Calculated band gaps of crystals that contain selenium

Calculations with AM05 in Quantum ESPRESSO were carried out for 7 crystals that contain selenium, and the resulting band gaps are tabulated below. All structures used here had been relaxed beforehand, with r2SCAN. The mean atomic mass is included for reference. It is fixed by the formula and does not come from the calculations.

| crystal | mean atomic mass (u) | band gap (eV) |
|---|---|---|
| Ca5SeS4 (C2/m) | 40.8 | 2.16 |
| HgPbSeS (Pmm2) | 129.7 | 0.29 |
| In4SeS3 (Pm-3m) | 79.3 | 0.00 |
| Sn3TeSe2 (C2/c) | 106.9 | 0.00 |
| FeTeSe (Pmn2_1) | 87.5 | 0.17 |
| ZnPbSeS (Pmm2) | 95.9 | 0.47 |
| Pb3TeSe2 (C2/c) | 151.2 | 0.47 |

The band gap and the mean atomic mass appear to vary independently of each other in this set.